Calculated lattice parameter a and elastic constant C44 for crystals of space group P4/mmm that contain sulfur

This page lists the lattice parameter a and elastic constant C44 of 14 crystals of space group P4/mmm that contain sulfur. I calculated all values with r2SCAN in the unnamed code.

```
crystal    a (Å)  C44 (GPa)
LaSc2S4Cl  4.822        8.3
Sn2SeS     4.187       19.6
MgHgS2     3.807       34.7
SrCaS2     4.161       31.0
Ge2SeS     3.901       35.8
Na4Mg2CS2  4.648       17.1
LaSc2S4I   4.823        7.0
Cd2SeS     3.944       34.1
HfSF2      4.133       26.4
GaInS2     3.873       25.7
ZrSF2      4.173       23.0
LaSc2S4Br  4.821        7.7
Mg5ZnS6    3.664       60.1
TiSF2      3.889       37.7
```

The highest elastic constant C44 in the table belongs to Mg5ZnS6 (60.1 GPa), the lowest to LaSc2S4I (7.0 GPa). On the whole, elastic constant C44 falls as lattice parameter a rises in this table, with some exceptions. Cd2SeS does not fit the trend. Compared with GaInS2, its lattice parameter a is larger (3.944 Å against 3.873 Å), while its elastic constant C44 is higher (34.1 GPa against 25.7 GPa). TiSF2 and MgHgS2 likewise do not fit. Of the two, TiSF2 has the larger lattice parameter a, 3.889 Å as opposed to 3.807 Å, yet I get an elastic constant C44 of 37.7 GPa for TiSF2, which is higher than the 34.7 GPa of MgHgS2. Averaged over the 3 crystals that contain lanthanum, the elastic constant C44 is 7.7 GPa, against 31.4 GPa for the rest. Down the group, the elastic constant C44 falls each time: LaSc2S4Cl 8.3 GPa, LaSc2S4Br 7.7 GPa, LaSc2S4I 7.0 GPa.